The table lists the calculated formation energy, volume per atom and density of 11 crystals of space group R32, obtained with PBE in VASP 6.6.1. The mean atomic mass follows from the formula and is not a calculated result. Volumes from PBE are typically slightly larger than measured ones, which makes the densities slightly too low.

| crystal | mean atomic mass (u) | formation energy (eV/atom) | volume per atom (Å³) | density (g/cm³) |
|---|---|---|---|---|
| CeIn2PbO6 | 67.3 | -1.863 | 14.4 | 7.74 |
| PbGeO3 | 65.6 | -1.182 | 13.5 | 8.08 |
| Cr3Mo3Si2 | 62.5 | -0.289 | 13.2 | 7.86 |
| Ba2Si3C | 61.8 | 0.012 | 26.1 | 3.93 |
| Zn5Si | 59.2 | 0.148 | 16.4 | 5.98 |
| HgSiO3 | 55.3 | -1.362 | 11.0 | 8.32 |
| LuAlO3 | 50.0 | -3.210 | 11.1 | 7.46 |
| LaAl2BiO6 | 49.8 | -2.691 | 11.1 | 7.44 |
| SrSc2ZrO6 | 36.5 | -3.233 | 13.0 | 4.64 |
| RbBe2BO3F2 | 22.3 | -2.851 | 13.2 | 2.80 |
| Li5As | 18.3 | -0.315 | 16.2 | 1.88 |

Where the formation energy is higher, the volume per atom is mostly larger as well. HgSiO3 runs against this tendency: its formation energy is higher than that of SrSc2ZrO6 (-1.362 eV/atom vs. -3.233 eV/atom), but its volume per atom is smaller (11.0 Å³ vs. 13.0 Å³). Among these crystals, Ba2Si3C has the largest volume per atom, at 26.1 Å³, and HgSiO3 the smallest volume per atom, at 11.0 Å³. For the 7 crystals that contain oxygen, the mean volume per atom is 12.5 Å³, compared with 18.0 Å³ for the rest.